Here we consider 15 crystals of space group I2_12_12_1 that contain arsenic and report their lattice parameter b and lattice parameter a, which were calculated at the PBEsol level with VASP 6.6.1.

| crystal | b (Å) | a (Å) |
|---|---|---|
| AlGaAsN | 5.097 | 5.07 |
| BeGeAsP | 5.279 | 5.26 |
| AlBAs2 | 5.364 | 5.24 |
| ZnGeAsP | 5.560 | 5.51 |
| ZnSnAsP | 5.742 | 5.71 |
| Ga3CuAsPTe2 | 5.744 | 5.74 |
| GaInAsP | 5.752 | 5.75 |
| AlInAsP | 5.775 | 5.77 |
| MgSiAsP | 5.875 | 5.79 |
| MgGeAsP | 5.914 | 5.81 |
| CdSnAsP | 6.027 | 5.96 |
| MgSnAsP | 6.029 | 5.93 |
| In4As3P | 6.039 | 6.04 |
| CdPbAsP | 6.108 | 6.02 |
| ZnPbSbAs | 6.124 | 6.12 |

A larger lattice parameter b generally goes along with a larger lattice parameter a in this set. An example of an exception is provided by AlBAs2 and BeGeAsP. The lattice parameter b is larger for AlBAs2 (5.364 Å) than for BeGeAsP (5.279 Å), but the lattice parameter a is smaller for AlBAs2, at 5.24 Å against 5.26 Å. For the 3 entries that contain aluminium, the mean lattice parameter a comes to 5.36 Å. The other entries average 5.80 Å.